For 7 crystals that contain tantalum, we calculated the bulk moduli with MACE-MPA-0+D3(BJ), using MACE, and collect the results here. The mean atomic mass column is taken from the formulas rather than computed.

| crystal | mean atomic mass (u) | bulk modulus (GPa) |
|---|---|---|
| TaFeSb (half-Heusler) | 119.5 | 248 |
| LaTaSi2O8 (I-4m2) | 42.0 | 190 |
| Sc2TaNbO8 (P2) | 41.0 | 166 |
| Y2TaNbO8 (C2) | 48.3 | 151 |
| YScTa2O8 (P2) | 52.0 | 133 |
| Li2TaSbO6 (R3) | 41.3 | 82 |
| TaNbCl8 (C2) | 55.7 | 14 |

The highest bulk modulus in the table belongs to TaFeSb (248 GPa), the lowest to TaNbCl8 (14 GPa). No clear link between mean atomic mass and bulk modulus appears in these data. LaTaSi2O8 and Li2TaSbO6 have nearly the same mean atomic mass (42.0 u and 41.3 u) but clearly different bulk moduli (190 GPa and 82 GPa).